The table below lists the transverse speed of sound, Young's modulus and volume per atom of 17 crystals that contain gallium, all calculated at the PET-OMat-S level with UPET 0.3.1. Calculations of this kind do not reveal whether all of these crystals can actually be made, and some of them exist only on paper.

| crystal | transverse speed of sound (km/s) | Young's modulus (GPa) | volume per atom (Å³) |
|---|---|---|---|
| YGa5N6 (Cm) | 3.5 | 183 | 12.8 |
| AlGa2In2N5 (I-4m2) | 3.7 | 208 | 13.1 |
| MgMn6Al2GaAs3 (P-6m2) | 3.4 | 174 | 14.4 |
| Ga2Pt9Sn (P-3m1) | 1.9 | 165 | 15.8 |
| TiGa2Ag (I-4m2) | 1.7 | 56 | 16.8 |
| Ga5InP6 (Pmm2) | 3.3 | 110 | 21.7 |
| Al2Ga2InP5 (I-4m2) | 3.5 | 110 | 21.9 |
| AlGa2In2P5 (I-4m2) | 3.1 | 98 | 23.0 |
| Ga5SbAs2P2 (I-4m2) | 2.8 | 96 | 23.7 |
| AlGa2SbAs2 (Imm2) | 2.7 | 84 | 25.8 |
| AlGa2In3As6 (P1) | 2.4 | 75 | 26.5 |
| AlGa2In3Te4S4 (Pm) | 1.1 | 18 | 27.8 |
| Al4Ga3Sb5As2 (R3m) | 2.6 | 73 | 28.4 |
| Al3GaIn2Sb5As (Cm) | 2.3 | 64 | 31.0 |
| Al3Ga2InSb6 (P3m1) | 2.3 | 62 | 31.2 |
| Ga2InSb3 (P6_3mc) | 2.1 | 57 | 32.2 |
| AlGa5Bi6 (Cm) | 1.7 | 49 | 33.9 |

The volume per atom ranges from 12.8 Å³ for YGa5N6 to 33.9 Å³ for AlGa5Bi6. The volume per atom and the Young's modulus broadly move in opposite directions: where the one is larger, the other is usually lower. The tendency does not hold for AlGa2SbAs2 and TiGa2Ag. Although the volume per atom of AlGa2SbAs2 is larger (25.8 Å³ as against 16.8 Å³), its Young's modulus of 84 GPa is higher than the 56 GPa of TiGa2Ag.